A table of calculated c-axis phonon-limited resistivity at 300 K, volume per atom and c-axis product of resistivity and mean free path for crystals that contain nitrogen

For 9 crystals that contain nitrogen, the c-axis phonon-limited resistivity at 300 K, volume per atom and c-axis product of resistivity and mean free path were computed at the PBEsol level with the unnamed plane-wave code. The values are given in the table.

```
crystal	structure	c-axis phonon-limited resistivity at 300 K (μΩ cm)	volume per atom (Å³)	c-axis product of resistivity and mean free path (×10⁻¹⁶ Ω m²)
HfTi2C2N	I4mm	16.19	10.55	11.89
NbVCN	R3m	76.58	9.78	15.00
ZrNbCN	P3m1	13.40	11.40	14.24
TiW2N3	P-6m2	45.32	9.85	16.57
HfTaVN3	P-6	36.20	10.79	13.30
ZrTaN2	P-6m2	13.22	11.02	7.53
Ti2CN	P-6m2	8.47	11.31	7.40
Zr2TiN3	I4/mmm	29.63	11.09	10.31
TaVN2	P-6m2	22.63	9.57	15.59
```

Among these crystals, the volume per atom was largest for ZrNbCN, with 11.40 Å³, and smallest for TaVN2, with 9.57 Å³. Crystals with a larger c-axis product of resistivity and mean free path mostly showed a smaller volume per atom. The tendency did not hold for ZrNbCN compared with ZrTaN2: with a larger c-axis product of resistivity and mean free path (14.24 ×10⁻¹⁶ Ω m² against 7.53 ×10⁻¹⁶ Ω m²), ZrNbCN had a larger volume per atom, 11.40 Å³ against 11.02 Å³. The 3 crystals that contain zirconium had a mean volume per atom of 11.17 Å³, compared with 10.31 Å³ for the others.